# Calculated formation energy and net spin moment per atom for crystals that contain hafnium

Below are formation energy and net spin moment per atom of 12 crystals that contain hafnium. All values were calculated with PBEsol in VASP 6.6.1.

```
crystal         structure  formation energy (eV/atom)  net moment per atom (μB)
ZrHfVGeO8             I-4                      −2.849                     0.083
ZrHfMo2O8            Pmmm                      −2.637                     0.333
KLaHfRuO6           F-43m                      −2.555                     0.200
ZrHfRuPb3O9          P3m1                      −2.086                     0.133
HfRuPb2O6            I4mm                      −1.850                     0.200
Hf2CrN3              C2/c                      −1.478                     0.332
SrHfRu2O6           Fm-3m                      −1.455                     0.168
Cs2HfVBr6           P-3m1                      −1.406                     0.100
HfCrN2             P4/mmm                      −1.257                     0.698
HfV3Se8                P1                      −0.660                     0.253
HfMn3Fe3Si4Ge2         P1                      −0.515                     0.656
HfVMn2            Heusler                      −0.169                     0.114
```

Between formation energy and net spin moment per atom the table shows no evident link. Net spin moment per atom averages 0.138 μB over the 4 crystals that contain vanadium and 0.340 μB over the remaining ones. HfCrN2 has the largest net spin moment per atom at 0.698 μB. ZrHfVGeO8 has the smallest net spin moment per atom at 0.083 μB.